## Crystals of space group Amm2 that contain silicon: phonon-limited resistivity at 300 K, lattice parameter a and density

For 14 crystals of space group Amm2 that contain silicon, the phonon-limited resistivity at 300 K, lattice parameter a and density given here were computed at the PBEsol level using the unnamed code.

| crystal | resistivity from phonons at 300 K (μΩ cm) | a (Å) | density (g/cm³) |
|---|---|---|---|
| La2InSi | 95.4 | 4.219 | 6.200 |
| La2AlSi | 76.1 | 4.082 | 5.248 |
| La2SiGe | 48.3 | 4.000 | 6.199 |
| TiTaSi4 | 31.0 | 3.572 | 6.627 |
| Ti3Nb3Si4 | 27.2 | 3.409 | 5.845 |
| Ti3Ta3Si4 | 25.2 | 3.403 | 8.800 |
| ZrTiSi4 | 20.1 | 3.607 | 4.601 |
| WMoSi2Ge2 | 18.4 | 4.595 | 9.457 |
| Mo2Si3Ge | 17.2 | 4.551 | 7.071 |
| VWSi2Ge2 | 15.6 | 4.554 | 8.754 |
| W2Si3Ge | 14.7 | 4.565 | 10.565 |
| TaWSi2Ge2 | 13.7 | 4.642 | 10.728 |
| V2Si3Ge | 11.5 | 4.445 | 5.535 |
| Ta2Si3Ge | 10.0 | 4.644 | 9.723 |

Taken as a whole, the entries with a larger lattice parameter a show a lower phonon-limited resistivity at 300 K in most cases. One departure concerns La2InSi and Ti3Ta3Si4. The lattice parameter a is 4.219 Å for La2InSi and 3.403 Å for Ti3Ta3Si4, while the phonon-limited resistivity at 300 K is 95.4 μΩ cm and 25.2 μΩ cm respectively, so the phonon-limited resistivity at 300 K of La2InSi is higher despite the larger lattice parameter a.

Likewise, WMoSi2Ge2 has a larger lattice parameter a than V2Si3Ge (4.595 Å and 4.445 Å, respectively), but a higher phonon-limited resistivity at 300 K (18.4 μΩ cm and 11.5 μΩ cm). Among the crystals listed, La2InSi has the highest phonon-limited resistivity at 300 K, at 95.4 μΩ cm, while Ta2Si3Ge has the lowest, at 10.0 μΩ cm. These results do not indicate whether every crystal listed can be made. Some of them exist only on paper.